# Calculated effective hole mass, transverse speed of sound, density and effective electron mass of crystals that contain zinc

For 13 crystals that contain zinc, the effective hole mass, transverse speed of sound, density and effective electron mass given here were obtained from PBEsol calculations carried out with GPAW 26.7.0.

| crystal | structure | hole mass (mₑ) | transverse speed of sound (km/s) | density (g/cm³) | electron mass (mₑ) |
|---|---|---|---|---|---|
| MgZnCd2Te4 | P3m1 | 0.239 | 1.67 | 5.3 | 0.089 |
| Zn2CdTe2Se | I-4m2 | 0.164 | 1.89 | 5.8 | 0.071 |
| ZnHgS2 | P-4m2 | 0.169 | 1.93 | 6.2 | 0.072 |
| MgZnTeSe | Pmm2 | 0.309 | 1.99 | 4.5 | 0.136 |
| MgZnSe2 | P3m1 | 0.344 | 2.12 | 4.2 | 0.128 |
| Zn3Te2Se | Imm2 | 0.195 | 2.13 | 5.7 | 0.087 |
| MgZnCd2O4 | P3m1 | 0.278 | 2.23 | 5.7 | 0.099 |
| ZnSe | zinc blende | 0.220 | 2.32 | 5.4 | 0.093 |
| Zn2TeS | R3m | 0.193 | 2.32 | 5.2 | 0.110 |
| ZnO | wurtzite | 0.399 | 2.64 | 5.7 | 0.132 |
| Zn3Al3As2PS3 | Cm | 0.299 | 3.20 | 3.7 | 0.176 |
| MgHfZnSnO6 | R3 | 2.468 | 3.45 | 7.1 | 0.327 |
| Li4Zn4AsP3 | P-43m | 0.194 | 3.58 | 4.0 | 0.289 |

Among the entries, Li4Zn4AsP3 has the highest transverse speed of sound at 3.58 km/s, while MgZnCd2Te4 has the lowest, at 1.67 km/s. In general, a higher transverse speed of sound goes along with a larger effective electron mass in this set. ZnSe and MgZnTeSe go against this: ZnSe has the higher transverse speed of sound of the two (2.32 km/s against 1.99 km/s), yet its effective electron mass is smaller (0.093 mₑ against 0.136 mₑ).